Computed elastic constant C44, shear modulus, Poisson's ratio and lattice parameter a for a set of crystals with the spinel structure that contain oxygen

We begin with a table of 12 crystals with the spinel structure that contain oxygen and their elastic constant C44, shear modulus, Poisson's ratio and lattice parameter a. The values come from calculations with PET-OMat-S, carried out in UPET 0.3.1.

| crystal | C44 (GPa) | shear modulus (GPa) | Poisson's ratio | a (Å) |
|---|---|---|---|---|
| AlRu2O4 | 11.40 | 31 | 0.429 | 8.4418 |
| SiSn2O4 | 19.45 | 25 | 0.404 | 9.2772 |
| MnNi2O4 | 21.15 | 15 | 0.452 | 8.3927 |
| LiCo2O4 | 69.11 | 56 | 0.303 | 8.0378 |
| Mg2TiO4 | 81.77 | 72 | 0.292 | 8.4692 |
| Mn2SiO4 | 83.49 | 76 | 0.296 | 8.4725 |
| TiNi2O4 | 84.38 | 75 | 0.316 | 8.4134 |
| Ga2FeO4 | 101.63 | 64 | 0.326 | 8.5284 |
| CdAl2O4 | 101.65 | 72 | 0.322 | 8.4771 |
| Al2PdO4 | 128.43 | 50 | 0.374 | 8.4358 |
| ZnAl2O4 | 137.91 | 105 | 0.266 | 8.1783 |
| MgAl2O4 | 139.65 | 102 | 0.261 | 8.1717 |

- There is a tendency in the table for the Poisson's ratio to be lower where the shear modulus is higher.
- We should not read too much into this tendency. For CdAl2O4 the shear modulus is 72 GPa and for LiCo2O4 it is 56 GPa, so CdAl2O4 has the higher shear modulus. Its Poisson's ratio, however, is higher, at 0.322 against 0.303.
- Of all the crystals listed, ZnAl2O4 has the highest shear modulus, at 105 GPa. The lowest shear modulus belongs to MnNi2O4, at 15 GPa.